For 6 point defects in crystals that contain selenium, rev-vdW-DF2 calculations in VASP yield the change in volume per atom, substitution energy and distance to the site's neighbours shown in the table.

| crystal | crystal structure | defect | change in volume (%) | substitution energy (eV) | mean distance to neighbours (Å) |
|---|---|---|---|---|---|
| GeBi4Se7 | P-3m1 | Sn-doped, cell of 36 atoms | −0.785 | 0.24 | 2.9285 |
| TaSnSe2S2 | Pm | Sb-doped, cell of 24 atoms | 2.192 | 0.92 | 2.8824 |
| GaIn3Se4 | P3m1 | Pb-doped, cell of 32 atoms | 2.325 | 1.06 | 2.8756 |
| Mg2Al2Se5 | P-3m1 | Sn-doped, cell of 36 atoms | 2.082 | 2.04 | 2.7026 |
| ZrTiSeS3 | P3m1 | Hf-doped, cell of 24 atoms | −0.213 | −0.08 | 2.5282 |
| GeSe2 | CdI2 type | Cr-doped, cell of 27 atoms | −3.570 | −0.94 | 2.4943 |

- The change in volume per atom and the substitution energy mostly increase together across the table.
- The trend fails for Sb-doped TaSnSe2S2 against Sn-doped Mg2Al2Se5: Sb-doped TaSnSe2S2 leads in change in volume per atom (2.192 % against 2.082 %), but its substitution energy is lower (0.92 eV against 2.04 eV).
- The substitution energy ranges from −0.94 eV for Cr-doped GeSe2 up to 2.04 eV for Sn-doped Mg2Al2Se5.

The defects carry no charge. Their energies assume that atoms are exchanged with the pure elements.